Density of states near the Fermi level and distance to the site's neighbours of point defects in crystals that contain molybdenum, calculated

The table below lists density of states near the Fermi level and distance to the site's neighbours for 11 point defects in crystals that contain molybdenum. All values were calculated with PBEsol in VASP 6.6.1.

```
crystal,crystal structure,defect,DOS within 0.4 eV of the Fermi level (states/eV per atom),mean distance to neighbours (Å)
Mo3Sb7,Im-3m,3.57% Sn,0.86,2.9454
Nb3MoN4,P-6m2,25% C,0.33,2.1697
PtWMo2,Amm2,"Nb-doped, cell of 32 atoms",0.84,2.8202
W3MoSi7Ge,Pm,14.3% Al,0.25,2.6532
NbMo2,P-3m1,25% Ta,0.56,2.7552
WMoSi3Ge,Cm,25% As,0.18,2.6624
ZrMoN2,P-6m2,"Pb-doped, cell of 36 atoms",0.39,2.4974
IrMo3,Pm-3n,"Co-doped, cell of 32 atoms",1.08,2.7110
ReMoO6,P4mm,"Nb-doped, cell of 32 atoms",0.15,1.9644
TiVMo2N4,P-3m1,25% O,0.55,2.1937
WMo3N4,P-6m2,25% O,0.48,2.3992
```

Sorting by density of states near the Fermi level roughly sorts by distance to the site's neighbours too. A higher density of states near the Fermi level mostly means a larger distance to the site's neighbours. TiVMo2N4 with 25% O and WMoSi3Ge with 25% As do not fit. With 0.55 states/eV per atom against 0.18 states/eV per atom, TiVMo2N4 with 25% O has the higher density of states near the Fermi level. Its distance to the site's neighbours, 2.1937 Å, is nonetheless smaller than that of WMoSi3Ge with 25% As, 2.6624 Å. The density of states near the Fermi level ranges from 0.15 states/eV per atom for Nb-doped ReMoO6 to 1.08 states/eV per atom for Co-doped IrMo3.